# Crystals that contain rhodium, formation energy and density of states near the Fermi level

We ran r2SCAN calculations in VASP 6.6.1 for 15 crystals that contain rhodium. The table gives the resulting formation energy and density of states near the Fermi level for each of them.

| crystal | structure | formation energy (eV/atom) | DOS within 0.2 eV of the Fermi level (states/eV per atom) |
|---|---|---|---|
| Al2RhIr | P4/mmm | -1.12 | 0.2 |
| Al3Rh | Cu3Au type | -0.55 | 0.3 |
| Ti2Al2RhRu3 | P4/mmm | -0.87 | 0.3 |
| Rh2P | antifluorite | -0.83 | 0.3 |
| Li2InRh | F-43m | -0.41 | 0.3 |
| Al4NiPt2Rh | Cmmm | -0.95 | 0.4 |
| Rh2Bi | antifluorite | 0.10 | 0.5 |
| TaNbRh6 | P4/mmm | -0.61 | 0.5 |
| TaAlRhRu | P4mm | -0.73 | 0.5 |
| VRh3 | Cu3Au type | -0.42 | 0.6 |
| BaRh2Sb2 | I4/mmm | -0.78 | 0.8 |
| RhRu3 | Pmm2 | 0.01 | 0.9 |
| RhIrW6 | Pm-3 | 0.04 | 0.9 |
| Pt5Rh | P4/mmm | -0.01 | 1.7 |
| Pt6RhIr | P-6m2 | 0.10 | 1.8 |

- In most cases, the crystal with the higher formation energy also has the higher density of states near the Fermi level.
- An exception: Li2InRh has a formation energy of -0.41 eV/atom and BaRh2Sb2 one of -0.78 eV/atom, so the formation energy of Li2InRh is higher. Even so, the density of states near the Fermi level of Li2InRh (0.3 states/eV per atom) is lower than that of BaRh2Sb2 (0.8 states/eV per atom).
- The mean formation energy is -0.84 eV/atom for the 5 crystals that contain aluminium and -0.28 eV/atom for all others.